### Band gap and transverse speed of sound for a set of crystals of space group P-3m1 that contain bismuth

Calculations with PBEsol in VASP 6.6.1 provided the band gap and transverse speed of sound of 8 crystals of space group P-3m1 that contain bismuth, which are summarized in the table below.

| crystal | band gap (eV) | transverse speed of sound (km/s) |
|---|---|---|
| Mg3Bi2 | 0.000 | 1.6 |
| Sr2CaBi2 | 0.147 | 1.5 |
| NaLi2LaBi2 | 0.209 | 2.1 |
| GaAu2BiO4 | 0.250 | 1.6 |
| Ca3Bi2 | 0.359 | 1.7 |
| GaAg2BiO4 | 0.546 | 1.8 |
| GaCu2BiO4 | 0.622 | 1.9 |
| Bi2SO2 | 1.629 | 2.2 |

The band gap ranges from 0.000 eV for Mg3Bi2 to 1.629 eV for Bi2SO2. The band gap and the transverse speed of sound tend to rise together: a larger band gap usually comes with a higher transverse speed of sound. Against this trend, Ca3Bi2 has a larger band gap than NaLi2LaBi2 (0.359 eV versus 0.209 eV), and still the transverse speed of sound of Ca3Bi2 is lower: 1.7 km/s against 2.1 km/s. Each step down the group in the series GaCu2BiO4 0.622 eV, GaAg2BiO4 0.546 eV, GaAu2BiO4 0.250 eV brings a lower value of the band gap. Among the entries, 4 contain oxygen. Their mean band gap is 0.762 eV, compared with 0.179 eV for the rest.